## Crystals with the wurtzite structure that contain oxygen: density and lattice parameter c

The table below lists the density and lattice parameter c of 6 crystals with the wurtzite structure that contain oxygen. I calculate all values with SevenNet-0 in SevenNet.

```
crystal  density (g/cm³)   c (Å)
BeO                  3.0  4.3981
MgO                  2.7  5.1763
ZnO                  5.4  5.2995
CuO                  5.7  5.3266
MnO                  4.2  5.4083
CdO                  6.3  5.8545
```

The density ranges from 2.7 g/cm³ for MgO up to 6.3 g/cm³ for CdO. As a rule, though not a strict one, a crystal with a higher density also has a larger lattice parameter c. Against this tendency, BeO has a higher density than MgO (3.0 g/cm³ against 2.7 g/cm³) and yet a smaller lattice parameter c (4.3981 Å against 5.1763 Å).